Below are calculated values of the work function and density of states near the Fermi level for 12 films with (001) faces, obtained with PBEsol in Quantum ESPRESSO 7.5. All structures were relaxed with PBE before these calculations.

\begin{tabular}{lrrrr}
\hline
crystal & crystal structure & film & work function (eV) & DOS within 0.2 eV of the Fermi level (states/eV per atom) \\
\hline
Cu(001) & fcc & 10.9 Å & 4.7 & 0.305 \\
AlPd(001) & – & 7 Å, Al at the surface & 4.5 & 0.316 \\
CuAuSn(001) & – & 13 Å, Sn at the surface & 4.6 & 0.339 \\
PdSi(001) & P2\_13 & 9.8 Å & 4.7 & 0.386 \\
Al4Cu(001) & – & 12 Å, Al at the surface & 4.3 & 0.402 \\
NiSi(001) & P2\_13 & 4.5 Å & 4.8 & 0.414 \\
PdSe2(001) & Pa-3 & 9.4 Å & 4.9 & 0.414 \\
TaSi2(001) & Fddd & 13.0 Å & 4.4 & 0.612 \\
W2Mo(001) & Fmmm & 13.5 Å & 4.9 & 0.639 \\
RhO2(001) & rutile & 9.3 Å & 5.5 & 0.746 \\
Fe4Ni(001) & – & 7 Å, Fe at the surface & 3.9 & 1.340 \\
TaNb2(001) & Fmmm & 21.1 Å & 4.6 & 1.389 \\
\hline
\end{tabular}

Across this set, knowing the work function of a crystal says little about its density of states near the Fermi level. Averaged over the 3 crystals that contain copper, the density of states near the Fermi level is 0.349 states/eV per atom, whereas the remaining crystals average 0.695 states/eV per atom.